### Table of defect formation energy and density of states near the Fermi level for point defects in crystals that contain gold

The table lists the defect formation energy and density of states near the Fermi level of 13 point defects in crystals that contain gold, calculated with PBEsol in VASP 6.6.1.

| crystal | crystal structure | defect | defect formation energy (eV) | DOS within 0.4 eV of the Fermi level (states/eV per atom) |
|---|---|---|---|---|
| Ca2AgAuSb4 | P-4m2 | Ca-on-Sb antisite (site 1 of 3), cell of 32 atoms | -0.37 | 0.464 |
| AgAu2Pt3 | Amm2 | B interstitial, cell of 37 atoms | 0.00 | 0.474 |
| CdAu | R-3m | Cd vacancy, cell of 31 atoms | 0.38 | 0.296 |
| Al4CuAu | Cccm | Al-on-Cu antisite, cell of 36 atoms | 0.55 | 0.327 |
| AuSn4 | C2/c | H interstitial, cell of 31 atoms | 0.63 | 0.388 |
| AgAu3 | C2/m | Ag vacancy, cell of 35 atoms | 0.69 | 0.295 |
| Cu3AuSn2Bi2 | P3m1 | Sn-on-Au antisite, cell of 32 atoms | 0.73 | 0.382 |
| Na4AuPd3Pb4 | C222 | Pd-on-Na antisite, cell of 24 atoms | 0.74 | 0.393 |
| Au2PbP2 | Cmcm | Au vacancy (3-fold site), cell of 29 atoms | 0.77 | 0.315 |
| Li2AuP | P6_3/mmc | Au-on-P antisite, +1.2% biaxial strain in the (0001) plane, cell of 72 atoms | 1.23 | 0.121 |
| Li4Au2SiSn | R3m | Sn vacancy, cell of 31 atoms | 1.36 | 0.271 |
| ScAuGe | P6_3mc | Sc vacancy, cell of 35 atoms | 2.61 | 0.256 |
| YAuPb | half-Heusler | Au-on-Y antisite, cell of 24 atoms | 3.58 | 0.296 |

Crystals with a higher defect formation energy tend to have a lower density of states near the Fermi level. The Pd-on-Na antisite in Na4AuPd3Pb4 has a higher defect formation energy than the Cd vacancy in CdAu, 0.74 eV against 0.38 eV, but a higher density of states near the Fermi level, 0.393 states/eV per atom against 0.296 states/eV per atom. This runs against the trend. The density of states near the Fermi level ranges from 0.121 states/eV per atom for the Au-on-P antisite in Li2AuP to 0.474 states/eV per atom for the B interstitial in AgAu2Pt3. The energies refer to neutral defects and to atoms taken from or given to the pure elements.